The table lists outward shift of the neighbours, defect formation energy and maximum shift of a host atom for 10 point defects in crystals that contain magnesium, calculated with MACE-MPA-0+D3(BJ) in MACE 0.3.16.

```
crystal    crystal structure                                      defect  mean outward shift of neighbours (Å)  defect formation energy (eV)  max. shift of a host atom (Å)
Li6MgCl8               Fm-3m  Cl vacancy (6-fold site), cell of 29 atoms                                 0.179                          3.69                          0.195
Mg2NbAlO6                 R3   O vacancy (site 2 of 2), cell of 39 atoms                                 0.137                          5.57                          0.181
Mg6ZnCdO8               P2/m  Mg vacancy (site 4 of 4), cell of 31 atoms                                 0.108                          7.17                          0.118
Mg2SiO4               spinel                Mg vacancy, cell of 55 atoms                                 0.093                          6.84                          0.154
MgCdSn2O6                 R3                Mg vacancy, cell of 39 atoms                                 0.082                          8.27                          0.166
MgZnSe2                 R-3m         Mg-on-Zn antisite, cell of 28 atoms                                 0.033                         -1.79                          0.033
MgCuO3                   R-3                Mg vacancy, cell of 39 atoms                                 0.023                          7.80                          0.177
MgZnSn2O6                 R3         Mg-on-Zn antisite, cell of 40 atoms                                -0.021                         -2.99                          0.030
MgZnO2                  R-3m                 O vacancy, cell of 27 atoms                                -0.093                          6.01                          0.300
MgZn2O3                   R3   O vacancy (site 1 of 4), cell of 23 atoms                                -0.203                          4.85                          0.257
```

Of the crystals listed, the Cl vacancy in Li6MgCl8 has the largest outward shift of the neighbours (0.179 Å) and the O vacancy in MgZn2O3 the smallest outward shift of the neighbours (-0.203 Å). The maximum shift of a host atom and the outward shift of the neighbours show no clear relation in this table. The mean outward shift of the neighbours is -0.035 Å for the 5 crystals that contain zinc and 0.103 Å for the remainder. Energies are given for neutral defects, referenced to the pure elements as the source and sink of atoms.